The ionisation energy and band gap given below for 7 films with (100) faces come from calculations with PBEsol in SIESTA 5.4.2.

| crystal | crystal structure | film | ionisation energy (eV) | band gap (eV) |
|---|---|---|---|---|
| Al2O3(100) | – | 12 Å, Al at the surface | 7.050 | 4.353 |
| Al3GaO6(100) | – | 12 Å, Ga at the surface | 7.225 | 3.661 |
| Ba2SrS3(100) | – | 11 Å, Ba at the surface | 3.191 | 1.663 |
| SiO2(100) | – | 8 Å, O at the surface | 8.615 | 4.494 |
| ZrO2(100) | P4_2/nmc | 9.0 Å | 4.999 | 2.981 |
| Ba6Sr5Pb4S15(100) | – | 11 Å, Pb at the surface | 4.492 | 0.989 |
| AlPS4(100) | I-4 | 5.5 Å | 5.947 | 2.779 |

Across the table, the ionisation energy ranges from 3.191 eV for Ba2SrS3(100) to 8.615 eV for SiO2(100). The ionisation energy tends to follow the band gap, being higher for most crystals whose band gap is larger. Al2O3(100) and Al3GaO6(100) go against this tendency: with a band gap of 4.353 eV, Al2O3(100) exceeds Al3GaO6(100) (3.661 eV) in this respect, yet its ionisation energy, 7.050 eV, is lower than that of Al3GaO6(100), 7.225 eV. The 3 crystals that contain sulfur have a mean ionisation energy of 4.543 eV, compared with 6.972 eV for the others.